# Calculated gap between filled and empty levels and maximum atomic spin moment for point defects in crystals that contain oxygen

Here are 9 point defects in crystals that contain oxygen with their gap between filled and empty levels and maximum atomic spin moment. Every value comes from a PBE calculation in the unnamed plane-wave code.

```
crystal     crystal structure                                        defect  gap between filled and empty levels (eV)  max. spin moment of an atom (μB)
GaInCu2O4               P-6m2                     N-doped, cell of 48 atoms                                      0.00                               0.2
MgCuO3                    R-3                   O vacancy, cell of 39 atoms                                      0.00                               0.5
ScInCdO4                  R3m                  In vacancy, cell of 27 atoms                                      0.00                               0.5
LaInCu2O4                C2/m  25% N, +2% biaxial strain in the (001) plane                                      0.00                               0.3
La2Lu2Y2O9               P3m1                    Cl-doped, cell of 45 atoms                                      0.61                               0.1
ZnSiO3                   C2/m                  Zn vacancy, cell of 29 atoms                                      0.00                               0.2
Sr2NiTeO6                I4/m                    Ca-doped, cell of 50 atoms                                      0.48                               1.6
LiInSnO4               Pmc2_1                  In vacancy, cell of 27 atoms                                      0.00                               0.6
SiO2                   P6_322                  Si vacancy, cell of 35 atoms                                      0.16                               0.7
```

Sorting by maximum atomic spin moment does not put the gap between filled and empty levels in any recognisable order. Looking at maximum atomic spin moment, the range runs from 0.1 μB for Cl-doped La2Lu2Y2O9 up to 1.6 μB for Ca-doped Sr2NiTeO6.